The work function, mean nearest-neighbour distance and surface energy of films with (11-20) faces

I ran PBEsol calculations in the unnamed code for 8 films with (11-20) faces, and the table below gives the work function, mean nearest-neighbour distance and surface energy that came out of them.

| crystal | crystal structure | film | work function (eV) | mean nearest-neighbour distance (Å) | surface energy (J/m²) |
|---|---|---|---|---|---|
| SrAlGe(11-20) | P-6m2 | 10.7 Å | 3.8 | 2.761 | 0.9 |
| Zr2AuIrSn2(11-20) | R3m | 9.0 Å | 4.2 | 2.671 | 1.9 |
| MnSb(11-20) | NiAs type | 6.0 Å | 4.4 | 2.658 | 1.2 |
| Al2CuAg(11-20) | P-6m2 | 7.1 Å | 4.3 | 2.516 | 1.0 |
| Al4CuPt(11-20) | R-3m | 8.2 Å | 4.5 | 2.466 | 1.5 |
| VGe2(11-20) | P6_222 | 4.0 Å | 4.5 | 2.465 | 1.4 |
| Al3Ni2(11-20) | P-3m1 | 6.0 Å | 4.7 | 2.398 | 1.9 |
| Si3C(11-20) | R3m | 6.6 Å | 4.8 | 1.982 | 1.1 |

The mean nearest-neighbour distance tends to move opposite to the work function, in the sense that crystals whose work function is larger mostly have a smaller mean nearest-neighbour distance. An example that does not follow the pattern is MnSb(11-20), whose work function of 4.4 eV exceeds the 4.3 eV of Al2CuAg(11-20), while the mean nearest-neighbour distance of MnSb(11-20) (2.658 Å) is larger than that of Al2CuAg(11-20) (2.516 Å). The largest work function belongs to Si3C(11-20) and the smallest work function belongs to SrAlGe(11-20), with values of 4.8 eV and 3.8 eV.